A comparison of electron affinity, band gap and ionisation energy across films with (11-20) faces that contain tellurium

The following table lists 10 films with (11-20) faces that contain tellurium together with their electron affinity, band gap and ionisation energy, values that were obtained from HSE06 calculations carried out in VASP 6.6.1. Before these calculations were carried out, the crystal structures had been relaxed with a different method, r2SCAN.

```
crystal            crystal structure   film  electron affinity (eV)  band gap (eV)  ionisation energy (eV)
MgTe(11-20)                 wurtzite  9.2 Å                   2.953            3.5                     6.5
ZnCd4Te4Se(11-20)                R3m  4.5 Å                   3.190            2.8                     6.0
Sn3TeSeS(11-20)                 P3m1  4.2 Å                   3.437            1.7                     5.1
Cd2HgTe2Se(11-20)               P3m1  4.5 Å                   3.496            2.4                     5.9
ZnCd4Te5(11-20)                  R3m  9.1 Å                   3.569            2.2                     5.8
InBiTe2(11-20)                  R-3m  4.5 Å                   3.672            1.0                     4.7
Cd4Te2SeS(11-20)                 R3m  6.6 Å                   3.692            2.3                     6.0
SnPb4Te5(11-20)                 R-3m  9.1 Å                   3.706            1.2                     5.0
ZnHgTeSe(11-20)                  R3m  6.4 Å                   3.824            1.9                     5.8
CdPb4Te4S(11-20)                 R3m  6.6 Å                   4.107            0.8                     4.9
```

Of all the crystals listed, CdPb4Te4S(11-20) shows the largest electron affinity (4.107 eV), while the smallest electron affinity belongs to MgTe(11-20) (2.953 eV). Broadly speaking, the band gap falls as the electron affinity rises in this set, so that crystals with a larger electron affinity mostly show a smaller band gap. The comparison between Cd4Te2SeS(11-20) and Sn3TeSeS(11-20) does not fit this picture. The electron affinity of Cd4Te2SeS(11-20) is 3.692 eV, larger than the 3.437 eV of Sn3TeSeS(11-20), but the band gap of Cd4Te2SeS(11-20) is larger, at 2.3 eV compared with 1.7 eV. Although the electron affinity of InBiTe2(11-20) (3.672 eV) is almost identical to that of Cd4Te2SeS(11-20) (3.692 eV), the two differ markedly in band gap, with 1.0 eV against 2.3 eV.